The mean nearest-neighbour distance and band gap of 13 films with (11-20) faces follow. They were calculated with VASP, using PBE.

```
crystal,crystal structure,film,mean nearest-neighbour distance (Å),band gap (eV)
Re(11-20),hcp,6.9 Å,2.5776,0.00
TiS(11-20),–,"8 Å, S at the surface",2.4292,0.00
Cu2Pt(11-20),P-3m1,5.4 Å,2.5081,0.00
CuPt(11-20),R-3m,8.2 Å,2.6128,0.00
MoP(11-20),WC type,4.9 Å,2.4115,0.00
Ti2C(11-20),R-3m,7.7 Å,2.0634,0.00
AlRuW(11-20),P3m1,7.1 Å,2.5638,0.00
MgCdS2(11-20),R-3m,11.4 Å,2.5385,0.86
ZnSiN2(11-20),R3m,9.3 Å,1.7708,1.13
Al3Ga2SbAs4(11-20),R3m,4.1 Å,2.4469,1.68
ZnCdHgSe3(11-20),P3m1,4.3 Å,2.5106,1.69
ZnCdTeSe(11-20),P3m1,4.4 Å,2.5089,2.32
MgPbSeS(11-20),R3m,4.0 Å,2.5435,2.49
```

The mean nearest-neighbour distance does not predict the band gap here. No clear tendency is visible. The mean nearest-neighbour distance is largest for CuPt(11-20), 2.6128 Å, and smallest for ZnSiN2(11-20), 1.7708 Å.